# Minimum direct gap, density, mean nearest-neighbour distance and formation energy for a set of crystals that contain oxygen

Here we list minimum direct gap, density, mean nearest-neighbour distance and formation energy for 14 crystals that contain oxygen. The calculations used PBE and were run in VASP.

```
crystal              minimum direct gap (eV)  density (g/cm³)  mean nearest-neighbour distance (Å)  formation energy (eV/atom)
SiCO4 (R-3m)                           5.612              2.1                                1.432                       -1.64
Ti2GeO6 (C2)                           3.737              2.7                                1.784                       -2.56
ZrSi2GeO8 (Pm)                         1.548              5.0                                1.855                       -2.44
AlAuMo2O8 (P2)                         0.566              6.6                                1.884                       -1.76
ScAl5WO12 (P1)                         3.067              5.0                                1.890                       -2.80
Rb3NbO8 (I-42m)                        2.966              3.7                                1.895                       -1.43
Al2CdGeO6 (R3)                         2.597              5.5                                1.920                       -2.12
YNbO4 (I4_1/a)                         3.996              5.4                                1.960                       -3.21
SnO2 (Pna2_1)                          2.157              3.9                                1.967                       -1.31
SrSi2PbO6 (P4/mmm)                     3.127              7.2                                2.008                       -2.24
In2PbO4 (Cc)                           2.481              6.1                                2.102                       -1.31
Ba2SrTi2SnO9 (Cmmm)                    2.365              6.0                                2.157                       -2.81
Li2Mg2Pb2O5 (P-3m1)                    0.689              6.9                                2.226                       -1.71
Ba4TaGaO8 (C2/m)                       3.305              6.7                                2.230                       -2.68
```

- The highest density belongs to SrSi2PbO6 (7.2 g/cm³). The lowest density belongs to SiCO4 (2.1 g/cm³).
- The table shows a trend. Where the density is higher, the mean nearest-neighbour distance is mostly larger.
- AlAuMo2O8 is an exception. Its density is higher than that of SnO2 (6.6 g/cm³ against 3.9 g/cm³). Yet its mean nearest-neighbour distance is smaller: 1.884 Å against 1.967 Å.
- The 3 crystals that contain lead have a mean density of 6.7 g/cm³. The others have a mean of 4.8 g/cm³.